Calculated minimum optical phonon frequency, mean nearest-neighbour distance, elastic constant C12 and density in crystals of space group P4/mmm

Calculated minimum optical phonon frequency, mean nearest-neighbour distance, elastic constant C12 and density are given here for 13 crystals of space group P4/mmm. The method is PET-MAD-S 1.6, and the program is UPET.

```
crystal     min. optical phonon at Γ (cm⁻¹)  mean nearest-neighbour distance (Å)  C12 (GPa)  density (g/cm³)
HfTa3C4                                  72                               2.2326     227.72             14.0
Hf3TiC4                                 102                               2.2430     123.72             10.9
K2NaBiF6                                -62                               2.3334      14.64              3.8
LiCu4Bi2P                              -130                               2.4760      30.85              7.0
TiRu2W                                  111                               2.6458      98.79             12.3
CuPt2W                                   96                               2.6832     101.90             18.3
Ba3ZnP2S                                 37                               2.7348      33.53              4.1
BaSrLi2Br6                              -56                               2.7700      21.09              4.4
Pt5SnPb                                  59                               2.8139     132.09             17.0
CsGeI2F                                -319                               2.8607       6.70              4.8
GeSnTeSe                               -121                               2.9959      48.37              6.1
CsGeI2Br                               -120                               3.1099       5.27              4.6
Ba2SbI                                   29                               3.4713      25.16              4.9
```

In most pairs of crystals, the one with the higher elastic constant C12 also has the higher density. One exception is Ba3ZnP2S. Its elastic constant C12 of 33.53 GPa exceeds the 6.70 GPa of CsGeI2F. Its density, 4.1 g/cm³, is nevertheless lower than the 4.8 g/cm³ of CsGeI2F.

Some phonon frequencies in the table may be negative. Each negative value represents an imaginary frequency. An imaginary frequency marks the structure as unstable in this form. Not every crystal listed here is known to be makeable. Some exist only as calculated structures.